### Density and volume per atom of crystals of two elements

In the following table, 11 crystals of two elements are compared by their density and volume per atom. These values come from calculations with PET-OMAD-S in UPET. Unlike the other columns, the mean atomic mass was not calculated in the runs but simply worked out from the formula.

<table>
<tr><th>crystal</th><th>structure</th><th>density (g/cm³)</th><th>mean atomic mass (u)</th><th>volume per atom (Å³)</th></tr>
<tr><td>LaY2</td><td>P-6m2</td><td>5.425</td><td>106</td><td>32.313</td></tr>
<tr><td>AlGe</td><td>Cmmm</td><td>4.732</td><td>50</td><td>17.478</td></tr>
<tr><td>SiC2</td><td>P-3m1</td><td>3.189</td><td>17</td><td>9.045</td></tr>
<tr><td>NbAg</td><td>CsCl type</td><td>9.575</td><td>100</td><td>17.410</td></tr>
<tr><td>LaRu2</td><td>cubic Laves</td><td>10.264</td><td>114</td><td>18.391</td></tr>
<tr><td>Sr3P4</td><td>Fdd2</td><td>3.663</td><td>55</td><td>25.047</td></tr>
<tr><td>Be5Co</td><td>F-43m</td><td>3.635</td><td>17</td><td>7.917</td></tr>
<tr><td>TaW2</td><td>Fmmm</td><td>18.672</td><td>183</td><td>16.264</td></tr>
<tr><td>TiO2</td><td>C222_1</td><td>1.835</td><td>27</td><td>24.088</td></tr>
<tr><td>RuRe</td><td>P-3m1</td><td>17.118</td><td>144</td><td>13.934</td></tr>
<tr><td>MgZn2</td><td>C2/c</td><td>5.359</td><td>52</td><td>16.015</td></tr>
</table>

Of the crystals in the table, TaW2 has the highest density, at 18.672 g/cm³, and TiO2 has the lowest density, at 1.835 g/cm³. The mean atomic mass and the density seem to follow each other: in most cases, a crystal with a higher mean atomic mass also has a higher density. An exception is TiO2: its mean atomic mass is higher than that of Be5Co (27 u against 17 u), yet its density is lower (1.835 g/cm³ against 3.635 g/cm³). Each atom in TiO2 occupies 24.088 Å³, while in Be5Co it occupies 7.917 Å³. Since density is the mean atomic mass over the volume per atom, this extra space makes TiO2 less dense than Be5Co, even though its atoms are heavier.